For 10 crystals that contain tungsten, we calculate the maximum zone-centre phonon frequency without LO shift, minimum optical phonon frequency, mean nearest-neighbour distance and density with PET-OMAD-S, running the calculations in UPET 0.3.1, and collect the results in the table below.

| crystal | max. phonon at Γ, no LO shift (cm⁻¹) | min. optical phonon at Γ (cm⁻¹) | mean nearest-neighbour distance (Å) | density (g/cm³) |
|---|---|---|---|---|
| CsRbW4N12 (F-43m) | 859.0 | -223.41 | 2.12 | 6.4 |
| AlWSe4 (Cmmm) | 362.7 | -30.20 | 2.47 | 6.7 |
| VWO4 (Cmmm) | 703.8 | 141.32 | 1.93 | 8.1 |
| WP2 (P6_3/mmc) | 526.6 | 71.63 | 2.25 | 8.4 |
| WP2 (Cmc2_1) | 520.3 | 149.66 | 2.27 | 9.4 |
| NbW3Si4 (Pmm2) | 440.1 | 96.61 | 2.51 | 10.5 |
| Ta2NbWGe8 (Pmmm) | 242.2 | 106.46 | 2.72 | 10.8 |
| TiCuRhW (P4mm) | 271.9 | 160.17 | 2.60 | 11.7 |
| Al2W3Mo3 (R32) | 345.5 | 126.99 | 2.54 | 12.3 |
| Ta3WMo2 (Amm2) | 233.3 | 101.76 | 2.71 | 15.5 |

- The highest density belongs to Ta3WMo2 (15.5 g/cm³) and the lowest to CsRbW4N12 (6.4 g/cm³).
- The table shows an opposing tendency: a higher density usually goes with a lower maximum zone-centre phonon frequency without LO shift.
- Compare WP2 (P6_3/mmc) with AlWSe4. The density is higher for WP2 (P6_3/mmc), 8.4 g/cm³ against 6.7 g/cm³, and still the maximum zone-centre phonon frequency without LO shift of WP2 (P6_3/mmc) is higher: 526.6 cm⁻¹ against 362.7 cm⁻¹.
- Compare Al2W3Mo3 with Ta2NbWGe8 and the rule fails again. The density is higher for Al2W3Mo3, 12.3 g/cm³ rather than 10.8 g/cm³. The maximum zone-centre phonon frequency without LO shift, however, is higher for Al2W3Mo3: 345.5 cm⁻¹, where Ta2NbWGe8 has 242.2 cm⁻¹.

Readers should treat any negative entry in the phonon table as an imaginary frequency. Its presence means that this arrangement of atoms is not a stable one.